**Films that contain lead compared by electron affinity, minimum direct gap and ionisation energy**

Each row of the table is one of 18 films that contain lead, and the columns give the electron affinity, minimum direct gap and ionisation energy. These values were obtained by calculation with PBE in CP2K 2026.2. Before these calculations, the crystal structures had been relaxed with a different method, PBEsol.

```
crystal	crystal structure	film	electron affinity (eV)	minimum direct gap (eV)	ionisation energy (eV)
SrPbF4(11-20)	R-3m	4.1 Å	1.279	5.3	6.5
PbI2(001)	rutile	11.8 Å	4.006	2.0	5.9
Cd2PbS3(100)	Imm2	4.2 Å	2.998	2.6	5.5
CdPbSeS(11-20)	R3m	8.3 Å	3.581	1.9	5.3
Pb5TeSe2S2(11-20)	R-3m	4.3 Å	3.218	1.5	4.7
Sn4PbSe5(100)	I4/mmm	4.2 Å	3.517	1.4	4.7
Pb4SeS3(11-20)	R-3m	8.4 Å	3.393	1.3	4.6
Pb5Se3S2(100)	I4/mmm	8.5 Å	3.469	1.2	4.5
Pb5SeS4(11-20)	R-3m	8.4 Å	3.321	1.3	4.5
Pb3TeSeS(11-20)	P3m1	6.5 Å	3.932	0.8	4.5
Pb2TeSe(110)	Pmc2_1	9.5 Å	4.009	0.4	4.4
MgPbSeS(11-20)	R3m	6.0 Å	3.563	0.9	4.4
Sn4Pb2Te3Se3(110)	P2/m	3.8 Å	4.171	0.2	4.4
PbHCl(11-20)	P6_3/mmc	7.8 Å	3.398	1.0	4.4
Pb4TeSe2S(110)	P4mm	6.1 Å	3.279	1.1	4.3
SnPbTeSe(11-20)	R3m	6.6 Å	3.971	0.6	4.3
CdPb3Te4(11-20)	R-3m	11.2 Å	3.748	0.6	4.3
Pb6TeSe2S3(100)	C2/m	19.2 Å	4.002	0.2	4.3
```

Group the crystals by whether they contain selenium. The 13 that do have a mean minimum direct gap of 1.0 eV, the others one of 2.3 eV. In this table, ionisation energy and minimum direct gap tend to move in the same direction, with a higher ionisation energy in most cases pairing with a larger minimum direct gap. Not every pair follows this rule. Pb2TeSe(110) has a higher ionisation energy than Pb4TeSe2S(110) (4.4 eV against 4.3 eV), yet its minimum direct gap is smaller: 0.4 eV against 1.1 eV.